We ran PET-OMat-S calculations in UPET for 8 crystals that contain tungsten. The table shows the resulting elastic constant C12, minimum optical phonon frequency and shear modulus. Mean atomic masses were not calculated. They were taken from the formulas.

| crystal | mean atomic mass (u) | C12 (GPa) | min. optical phonon at Γ (cm⁻¹) | shear modulus (GPa) |
|---|---|---|---|---|
| W5Te8 (P-3m1) | 149.2 | 36 | -158.8 | 36.78 |
| Ru6WMo (P-6m2) | 110.8 | 193 | 86.2 | 110.12 |
| HfWCN (R3m) | 97.1 | 202 | 112.4 | 152.87 |
| AlGaW6 (Pm-3) | 150.0 | 141 | 106.1 | 115.82 |
| ZrTiWC2 (R3m) | 69.4 | 109 | 120.5 | 116.98 |
| TiAgRuW (P4mm) | 110.2 | 121 | 104.5 | 59.62 |
| HfWTe8 (P422) | 138.3 | 9 | 63.9 | 14.88 |
| TcWO6 (P4/mmm) | 47.1 | 229 | -97.0 | 120.99 |

Of all entries, TcWO6 has the highest elastic constant C12, 229 GPa. HfWTe8 has the lowest one, 9 GPa. On the whole, the elastic constant C12 is higher in crystals whose shear modulus is higher. The tendency does not hold for ZrTiWC2 compared with Ru6WMo. ZrTiWC2 has the higher shear modulus, 116.98 GPa against 110.12 GPa. Its elastic constant C12 of 109 GPa is still lower than the 193 GPa of Ru6WMo.

A negative frequency in the table below is an imaginary one. Its presence tells us the structure cannot stay in this form.